Below are the mean nearest-neighbour distance, shear modulus, bulk modulus and formation energy of 11 crystals that contain vanadium. None of these numbers are measured. They come from PET-OMAD-S calculations done in UPET.

```
crystal     structure  mean nearest-neighbour distance (Å)  shear modulus (GPa)  bulk modulus (GPa)  formation energy (eV/atom)
VWSi2C4          P3m1                                 1.91                 76.0                 219                       0.094
TaVN2            P31m                                 2.01                167.4                 289                      -1.231
Ta3NbV2N6          P3                                 2.02                167.8                 296                      -1.254
Nb2VCN2          P3m1                                 2.13                109.3                 290                      -0.970
HfTaVN3          P3m1                                 2.14                115.5                 266                      -1.382
Zr2Nb2VN5         R3m                                 2.17                121.7                 259                      -1.472
NbV2As           Ama2                                 2.47                 90.3                 178                      -0.398
Ti3VSi3Ge          Pm                                 2.55                 51.0                 131                      -0.519
TaVSi2As2        P4mm                                 2.55                106.8                 156                      -0.552
V3Cu       Cu3Au type                                 2.61                 21.7                 183                       0.114
Ti2TaVMo2        Imm2                                 2.69                 51.3                 171                       0.114
```

If you compare mean nearest-neighbour distances and bulk moduli, the crystals with the larger mean nearest-neighbour distances mostly have the lower bulk moduli. Nb2VCN2 and VWSi2C4 are a case where the trend breaks. Although Nb2VCN2 has the larger mean nearest-neighbour distance, at 2.13 Å versus 1.91 Å, its bulk modulus is higher, at 290 GPa versus 219 GPa. Likewise, Ti2TaVMo2 has a larger mean nearest-neighbour distance than Ti3VSi3Ge (2.69 Å and 2.55 Å), while the bulk modulus of Ti2TaVMo2, 171 GPa, is higher than the 131 GPa found for Ti3VSi3Ge. At the top end of the mean nearest-neighbour distance column sits Ti2TaVMo2 with 2.69 Å. At the bottom end sits VWSi2C4 with 1.91 Å.